### Crystals that contain tellurium: band gaps

The table lists the band gaps of 9 crystals that contain tellurium, calculated with r2SCAN in VASP. Prior to these calculations, all structures were relaxed with PBEsol. The mean atomic mass listed in the table is obtained from the formula and does not depend on the calculations.

```
crystal            mean atomic mass (u)  band gap (eV)
Sn2Sb2Te5 (Cm)                      124           0.00
NbTe2 (C2/m)                        116           0.00
ReTeS (F-43m)                       115           0.30
YTlTeS (C2/m)                       113           1.71
CdSnTeSe (R3m)                      109           0.51
LiSbTe2 (P-42_1m)                    96           0.00
Sc2GeTe3Se (Imm2)                    89           0.35
Mg3Te2Se (P-3m1)                     68           1.01
P2TeO2 (I4/mmm)                      44           0.00
```

The mean atomic mass shows no systematic dependence on the band gap for these crystals.